The table lists the band gap and mean nearest-neighbour distance of 10 films with (110) faces that contain antimony, calculated with PBE in the unnamed code.

| crystal | crystal structure | film | band gap (eV) | mean nearest-neighbour distance (Å) |
|---|---|---|---|---|
| In2SbP(110) | – | 8 Å, Sb at the surface | 0.6 | 2.60 |
| Ga2SbAs(110) | – | 9 Å, As at the surface | 0.6 | 2.55 |
| InSb(110) | zinc blende | 7.0 Å | 0.3 | 2.87 |
| ZnCdSb4(110) | F222 | 4.6 Å | 0.3 | 2.78 |
| Sb4Te3Se3(110) | C2/m | 3.5 Å | 0.2 | 2.73 |
| LaSb2(110) | Cmce | 9.0 Å | 0.0 | 3.02 |
| YPtSb(110) | half-Heusler | 6.9 Å | 0.0 | 2.79 |
| In5Sb3N2(110) | – | 12 Å, N at the surface | 0.0 | 2.44 |
| Ga2SbN(110) | – | 9 Å, N at the surface | 0.0 | 2.20 |
| BaSrPt2Sb6(110) | Amm2 | 8.0 Å | 0.0 | 2.81 |

The mean nearest-neighbour distance does not follow the band gap in any clear way here. The smallest mean nearest-neighbour distance belongs to Ga2SbN(110) (2.20 Å), the largest mean nearest-neighbour distance to LaSb2(110) (3.02 Å).